# Crystals that contain yttrium: band gap and effective electron mass

Below are calculated values of band gap and effective electron mass for 13 crystals that contain yttrium. The calculations used SCAN in VASP. The crystal structures had been relaxed with r2SCAN before these calculations. The mean atomic mass is given for reference. It follows from the formula alone.

```
crystal      structure  mean atomic mass (u)  band gap (eV)  electron mass (mₑ)
LaYNb2O8            P2                  45.1          3.797                1.89
Y2Sc3Al3N8          Cm                  31.6          1.279                0.49
YSc2AlN4          C2/m                  32.7          0.763                0.32
LaYMgO4           Aem2                  45.2          4.312                1.13
LaYO3             P3m1                  55.2          4.309                1.16
YSc2In2N5         Amm2                  47.8          0.999                0.34
LaYAl2O6        P4/mmm                  37.8          3.685                0.51
YScAl4N6            Cm                  27.2          1.807                0.44
LaYScAlO6           R3                  39.6          5.093                1.89
Y2Sc4AlGaN8         P1                  35.4          0.957                0.33
YSc4N5            R-3m                  33.9          0.339                0.23
LaYIn2O6        P4/mmm                  55.3          2.078                0.68
La3YO6              Pm                  60.2          4.205                1.26
```

Sorting by band gap roughly sorts by effective electron mass in the same direction. The match is not exact. Compare LaYMgO4 with LaYNb2O8. The band gap of LaYMgO4 is larger, at 4.312 eV versus 3.797 eV. Its effective electron mass, at 1.13 mₑ versus 1.89 mₑ, is smaller all the same. Split the table into the 7 crystals that contain lanthanum and the rest. The mean effective electron mass is 1.22 mₑ for the first group and 0.36 mₑ for the second.

These results do not settle whether each crystal can be made. Some are purely theoretical.